We calculated the change in volume per atom and distance to the site's neighbours of 13 point defects in crystals that contain barium with MACE-MPA-0+D3(BJ), using MACE 0.3.16. The results are listed below.

| crystal | crystal structure | defect | change in volume (%) | mean distance to neighbours (Å) |
|---|---|---|---|---|
| BaSrCd4P4 | C2/m | Se-doped, cell of 30 atoms | 0.6 | 2.8565 |
| Ba3SrNb2O9 | P-3m1 | Ta-doped, cell of 30 atoms | -0.4 | 1.9168 |
| BaO2 | I4/mmm | Si-doped, cell of 24 atoms | 3.8 | 1.6321 |
| BaO | NiAs type | 2.78% Br | 1.6 | 3.0467 |
| Ba2MgWO6 | Fm-3m | Sb-doped, cell of 40 atoms | 4.5 | 2.2197 |
| BaCu2S2 | I4/mmm | La-doped, cell of 25 atoms | -2.5 | 3.1422 |
| Ba2SrPbO | P4/mmm | 16.7% Zr, +3.6% biaxial strain in the (001) plane | -2.0 | 2.0451 |
| BaTiO3 | Amm2 | 16.7% Ni | -0.8 | 2.0866 |
| BaSrTi2O6 | Pm | 25% V | -0.6 | 1.9695 |
| Ba2ZrHfO6 | Fm-3m | Sr-doped, cell of 40 atoms | -0.5 | 2.9416 |
| BaSi2 | P4_332 | In-doped, cell of 24 atoms | 2.6 | 2.6270 |
| BaScCuSe3 | Cmcm | 16.7% Pb | 3.5 | 2.8037 |
| Ba2ZrSnO6 | Fm-3m | Sb-doped, cell of 40 atoms | -0.2 | 2.0260 |

- The change in volume per atom does not follow the distance to the site's neighbours in any clear way here.
- Se-doped BaSrCd4P4 and BaScCuSe3 with 16.7% Pb share almost the same distance to the site's neighbours (2.8565 Å and 2.8037 Å). The change in volume per atom still differs clearly, 0.6 % for Se-doped BaSrCd4P4 against 3.5 % for BaScCuSe3 with 16.7% Pb.
- The change in volume per atom is largest for Sb-doped Ba2MgWO6, at 4.5 %, and smallest for La-doped BaCu2S2, at -2.5 %.